Using PET-OMAD-S+D3(BJ) in UPET, lattice parameter a and density were calculated for 7 crystals of space group R-3m that contain selenium, and the table gives the results.

| crystal | a (Å) | density (g/cm³) |
|---|---|---|
| Bi2Se3 | 4.065 | 8.2 |
| Sb2Te2Se | 4.126 | 6.8 |
| Bi2TeSe2 | 4.165 | 8.3 |
| Sb2TeSe2 | 4.043 | 6.7 |
| As2Te2Se | 3.899 | 6.7 |
| As2Se3 | 3.721 | 6.1 |
| Sb2Se3 | 3.944 | 6.4 |

At the top of the range, Bi2TeSe2 reaches a density of 8.3 g/cm³. At the bottom stands As2Se3 with 6.1 g/cm³. On the whole, the crystals with a higher density are also those with a larger lattice parameter a, with some exceptions.

Against the trend, the lattice parameter a of Bi2Se3 (4.065 Å) is smaller than that of Sb2Te2Se (4.126 Å), even though the density of Bi2Se3 is higher, 8.2 g/cm³ against 6.8 g/cm³. Step by step down the group, the density goes up: As2Se3 6.1 g/cm³, Sb2Se3 6.4 g/cm³, Bi2Se3 8.2 g/cm³.